## Crystals of space group Pm: bulk modulus, density and Young's modulus

Listed here are 18 crystals of space group Pm with their bulk modulus, density and Young's modulus, all calculated with GFN1-xTB using tblite.

| crystal | bulk modulus (GPa) | density (g/cm³) | Young's modulus (GPa) |
|---|---|---|---|
| Ge6SnPb | 60.56 | 5.8 | 63.39 |
| AlGa2BAs4 | 72.95 | 4.9 | 92.74 |
| Ga3SbN4 | 106.54 | 6.0 | 93.78 |
| Al2Ga3InP6 | 71.28 | 3.5 | 92.49 |
| AlGa3In2P6 | 71.69 | 3.9 | 86.17 |
| Al3BAs2P2 | 80.50 | 3.3 | 96.11 |
| AlGa3SbAs2P | 61.47 | 4.6 | 75.23 |
| ScGa3In4N8 | 87.16 | 6.2 | 81.17 |
| Si5Ge2Sn | 77.74 | 3.6 | 93.55 |
| ZrSi5N8 | 153.17 | 3.4 | 141.21 |
| Co3PdSi4 | 161.91 | 6.2 | 173.04 |
| Nb2Mo2SeS5 | 70.79 | 5.9 | 111.77 |
| Al2Ga4As3P3 | 61.92 | 4.0 | 82.91 |
| HfTi5C3N3 | 229.66 | 7.0 | 304.38 |
| Al2Ga3InAs4P2 | 63.67 | 4.4 | 75.51 |
| Ga5InSbAs2P3 | 65.27 | 4.7 | 80.05 |
| AlGa3As2P2 | 61.34 | 4.1 | 84.73 |
| Al4Ga3InAs2P6 | 68.19 | 3.6 | 81.57 |

In this table the bulk modulus and the density show no clear relation. With bulk moduli of 71.69 GPa and 70.79 GPa, AlGa3In2P6 and Nb2Mo2SeS5 are hardly distinguishable by bulk modulus, yet the density is 3.9 g/cm³ for the one and 5.9 g/cm³ for the other.